Listed below are the change in volume per atom and distance to the site's neighbours of 16 point defects in crystals that contain sulfur. The numbers come from calculations with rev-vdW-DF2 as the method and VASP 6.6.1 as the code.

| crystal | crystal structure | defect | change in volume (%) | mean distance to neighbours (Å) |
|---|---|---|---|---|
| CuBiSCl2 | Cmcm | 16.7% Zn | 1.9 | 2.3561 |
| W2TeSe2S | P3m1 | 12.5% P | -1.0 | 2.3923 |
| PtSn2SeS5 | P3m1 | Rh-doped, cell of 36 atoms | -1.8 | 2.3984 |
| Ni2SbPS6 | P31m | 25% Cu | 0.2 | 2.4386 |
| TaMoS4 | P-6m2 | Cl-doped, cell of 24 atoms | -1.0 | 2.4966 |
| HgS | P3_221 | 16.7% Cd | -1.2 | 2.5550 |
| W4Se5S3 | P3m1 | 16.7% As | 0.4 | 2.5790 |
| GaS | P6_3/mmc | 25% Hg | 1.5 | 2.5931 |
| TaMoSeS3 | P3m1 | 8.33% As | 0.5 | 2.6206 |
| SnSeS | P3m1 | 6.67% P | -0.4 | 2.6318 |
| Pt2Se3S | P3m1 | 3.7% Br | 0.9 | 2.6544 |
| GeS | Pnma | 25% Ag | -6.2 | 2.6711 |
| PtWTeS3 | P3m1 | In-doped, cell of 24 atoms | 2.1 | 2.7796 |
| TaWS4 | P-3m1 | 12.5% As | 0.3 | 2.7997 |
| Mo4Te3Se3S2 | P3m1 | Sb-doped, cell of 36 atoms | -0.5 | 2.8035 |
| GeSb2Te2S2 | R3m | Pb-doped, cell of 28 atoms | 0.2 | 3.0454 |

For this set of crystals, knowing the distance to the site's neighbours says little about the change in volume per atom. Of all crystals in the table, In-doped PtWTeS3 has the largest change in volume per atom, at 2.1 %, and GeS with 25% Ag the smallest, at -6.2 %.